### Calculated elastic constant C33, density and longitudinal speed of sound of crystals that contain cadmium

Calculated values of elastic constant C33, density and longitudinal speed of sound for 11 crystals that contain cadmium are collected in the table. The calculations used PBE in SIESTA.

| crystal | structure | C33 (GPa) | density (g/cm³) | longitudinal speed of sound (km/s) |
|---|---|---|---|---|
| CdPtCl6 | R-3 | 68 | 4.7 | 3.5 |
| Mg3Zn2CdSe6 | P3m1 | 86 | 4.1 | 4.2 |
| CdHgS2 | R3m | 85 | 5.8 | 3.6 |
| MgCdNF | P3m1 | 99 | 4.3 | 4.7 |
| CdSnS2 | R-3m | 87 | 5.3 | 4.3 |
| ZnCdO2 | R3m | 230 | 6.0 | 5.1 |
| CdCu2Sn | P-6m2 | 126 | 7.7 | 3.4 |
| Cd6SeS5 | P3m1 | 86 | 4.7 | 4.0 |
| BaCd2P2 | P-3m1 | 92 | 5.4 | 4.2 |
| HgCdTe2 | P-4m2 | 56 | 6.6 | 3.1 |
| BaCd2Sb2 | P-3m1 | 67 | 6.1 | 3.2 |

At the top of the range, ZnCdO2 reaches a longitudinal speed of sound of 5.1 km/s. At the bottom stands HgCdTe2 with 3.1 km/s. On the whole, the crystals with a higher longitudinal speed of sound are also those with a higher elastic constant C33, with some exceptions. Mg3Zn2CdSe6 runs against this: its longitudinal speed of sound is higher than that of CdCu2Sn (4.2 km/s against 3.4 km/s), yet its elastic constant C33, 86 GPa, is lower than the 126 GPa of CdCu2Sn.